# Calculated band gaps across crystals of three elements

For 8 crystals of three elements, we calculated band gaps with rVV10 as implemented in Quantum ESPRESSO 7.5, and the results are collected below. The formula alone gives the mean atomic mass, so that column does not depend on the calculations.

| crystal | structure | band gap (eV) | mean atomic mass (u) |
|---|---|---|---|
| B6PN5 | R32 | 1.822 | 14 |
| Al5BN6 | P-62m | 2.100 | 19 |
| AlGa2N3 | Fmm2 | 0.939 | 35 |
| Al2InP3 | P3m1 | 0.000 | 44 |
| NaNbS2 | P6_3/mmc | 0.602 | 45 |
| GeSnS4 | I4_1/a | 0.705 | 53 |
| Ge2TeSe | P2/m | 0.000 | 88 |
| Au2Ge2Te5 | P-3m1 | 0.000 | 131 |

Averaged over the 3 crystals that contain nitrogen, the band gap is 1.620 eV, compared with 0.261 eV for the rest. As a rule, crystals with a larger band gap here have a lower mean atomic mass, though not every pair follows it. Look at GeSnS4 and Al2InP3 to see that the rule is not strict: GeSnS4 has a larger band gap (0.705 eV against 0.000 eV), but a higher mean atomic mass (53 u against 44 u).